Using GPAW at the PBEsol level, we have calculated the density of states near the Fermi level and net spin moment per atom of 8 films with (100) faces, and the table below sets them side by side.

\begin{tabular}{lrrrr}
\hline
crystal & crystal structure & film & DOS within 0.2 eV of the Fermi level (states/eV per atom) & net moment per atom (μB) \\
\hline
FeCo(100) & Cmmm & 6.9 Å & 1.036 & 2.26 \\
Fe3Ni2Pt(100) & Cmmm & 5.4 Å & 1.000 & 1.74 \\
Y5Mn5Al3Ga2(100) & – & 10 Å, Ga at the surface & 0.997 & 0.84 \\
BaCoNiAs2(100) & I-4m2 & 4.0 Å & 0.784 & 0.15 \\
Mn2AlB2(100) & Cmmm & 8.6 Å & 0.645 & 0.51 \\
V2AlGa4(100) & – & 9 Å, Al at the surface & 0.557 & 0.14 \\
VO2(100) & P4\_2/mnm & 4.5 Å & 0.388 & 0.33 \\
TiVO4(100) & Cmmm & 12.9 Å & 0.291 & 0.17 \\
\hline
\end{tabular}

The density of states near the Fermi level ranges from 0.291 states/eV per atom for TiVO4(100) up to 1.036 states/eV per atom for FeCo(100). We can see a general tendency here: where the density of states near the Fermi level is higher, the net spin moment per atom is mostly larger as well.

The tendency does not hold for BaCoNiAs2(100) and VO2(100). With a higher density of states near the Fermi level (0.784 states/eV per atom against 0.388 states/eV per atom), BaCoNiAs2(100) still has a smaller net spin moment per atom (0.15 μB against 0.33 μB). A similar density of states near the Fermi level does not guarantee a similar net spin moment per atom. For Fe3Ni2Pt(100) and Y5Mn5Al3Ga2(100) the density of states near the Fermi level is 1.000 states/eV per atom and 0.997 states/eV per atom, but the net spin moment per atom is 1.74 μB and 0.84 μB.